## Calculated band gaps for crystals of space group P-3m1

The table below lists the band gaps of 13 crystals of space group P-3m1, calculated with LAK in VASP 6.6.1. All calculations start from structures that had already been relaxed with rev-vdW-DF2. The mean atomic mass needs no calculation, since the formula alone fixes it.

| crystal | band gap (eV) | mean atomic mass (u) |
|---|---|---|
| GeBi4Te7 | 0.68 | 150 |
| WMoTe4 | 0.83 | 132 |
| Au2Ge2Te5 | 0.00 | 131 |
| HfPtSe4 | 0.31 | 115 |
| In2GeBi2Se7 | 0.36 | 106 |
| Ga4GeTe7 | 0.00 | 104 |
| Ga2Ge2Te5 | 0.00 | 103 |
| In2GeBi2S7 | 0.85 | 79 |
| TiReS4 | 0.00 | 60 |
| Ge2Sb2O5 | 0.00 | 52 |
| Sc2Ge2S5 | 1.33 | 44 |
| B2SbN | 0.00 | 39 |
| Sc2Ge2O5 | 1.28 | 35 |

Knowing the mean atomic mass of a crystal in this table tells you little about its band gap. WMoTe4 and Au2Ge2Te5 have nearly the same mean atomic mass (132 u and 131 u) but clearly different band gaps (0.83 eV and 0.00 eV).